Table of formation energy, density, mean nearest-neighbour distance and Fermi velocity for crystals of space group Amm2

I calculated the formation energy, density, mean nearest-neighbour distance and Fermi velocity of 16 crystals of space group Amm2 with PBEsol in the unnamed plane-wave code, and the table below lists the results.

```
crystal  formation energy (eV/atom)  density (g/cm³)  mean nearest-neighbour distance (Å)  mean Fermi velocity (×10⁵ m/s)
GdYGe2                       -0.952              7.3                               2.8027                           4.006
La2SiGe                      -0.812              6.2                               2.8432                           3.074
VMnB2                        -0.688              6.3                               1.9755                           2.681
TaMnB2                       -0.608             11.0                               2.0351                           3.067
La2InSi                      -0.591              6.2                               2.9603                           2.289
La2AlSi                      -0.584              5.2                               2.8560                           2.602
NbMnB2                       -0.584              7.2                               2.0288                           2.982
SrZrSi2                      -0.490              4.5                               2.6636                           3.983
TiNbGe2                      -0.411              7.3                               2.7061                           5.611
TiTaGe2                      -0.367              9.6                               2.6976                           6.310
InPdSn                       -0.339              9.1                               2.8347                           8.359
CsNO                         -0.299              4.5                               1.8675                           1.866
InNiSn                       -0.082              8.5                               2.7048                           6.954
Ga3Au                        -0.064              9.6                               2.6752                          10.428
InAgSn                       -0.006              8.4                               2.9811                          11.093
InCuSn                        0.060              8.1                               2.8185                          11.010
```

Of all entries, InAgSn comes out with the highest Fermi velocity (11.093 ×10⁵ m/s), while CsNO has the lowest (1.866 ×10⁵ m/s). Where the density is higher, the Fermi velocity tends to be higher too, with some exceptions. Compare TaMnB2 with InCuSn: the first has the higher density (11.0 g/cm³ against 8.1 g/cm³) and still the lower Fermi velocity (3.067 ×10⁵ m/s against 11.010 ×10⁵ m/s). A similar density does not mean a similar Fermi velocity here: InNiSn has 8.5 g/cm³ and 6.954 ×10⁵ m/s, InAgSn has 8.4 g/cm³ and 11.093 ×10⁵ m/s. The series VMnB2 2.681 ×10⁵ m/s, NbMnB2 2.982 ×10⁵ m/s, TaMnB2 3.067 ×10⁵ m/s shows the Fermi velocity rising with each heavier element of the group.